**Volume per atom and effective hole mass of crystals that contain cadmium**

The values in the following table are the volume per atom and effective hole mass of 15 crystals that contain cadmium. I obtained them from r2SCAN calculations carried out in VASP.

```
crystal       structure  volume per atom (Å³)  hole mass (mₑ)
MgCd3Te4           Amm2                 34.86           0.263
AlCdAgHgTe4         I-4                 32.99           0.258
AlInCdTe2S2          C2                 29.67           0.399
GaCdSbSe            R3m                 28.87           0.097
ZnCd4Se5          I-4m2                 27.58           0.242
ZnCd3Se4           P2_1                 27.22           0.279
Cd2SnPb2Se5         R3m                 26.33           0.286
ZnCd2SeS2          P3m1                 24.51           0.361
Mg3CdTe2Se2        Pmmm                 24.07           0.461
Mg2ZnCdSeS3          Cm                 23.27           0.556
CdZnS2              R3m                 22.39           0.406
Zn2CdHg2PbS6         P1                 21.96           0.609
HfCd2Cu4SnS8       Amm2                 21.14           0.489
Mg2ZnCdSe2S2         Cm                 19.38           0.634
MgZnCd2O4        Cmc2_1                 13.97           0.665
```

- The largest effective hole mass in the table belongs to MgZnCd2O4 (0.665 mₑ), the smallest to GaCdSbSe (0.097 mₑ).
- I see a general tendency for the effective hole mass to be smaller in crystals whose volume per atom is larger.
- MgCd3Te4 has a larger volume per atom than GaCdSbSe (34.86 Å³ against 28.87 Å³), yet its effective hole mass is larger: 0.263 mₑ against 0.097 mₑ.
- AlInCdTe2S2 and ZnCd3Se4 depart from the tendency as well. Although AlInCdTe2S2 has the larger volume per atom of the two (29.67 Å³ versus 27.22 Å³), its effective hole mass (0.399 mₑ) is larger than that of ZnCd3Se4 (0.279 mₑ).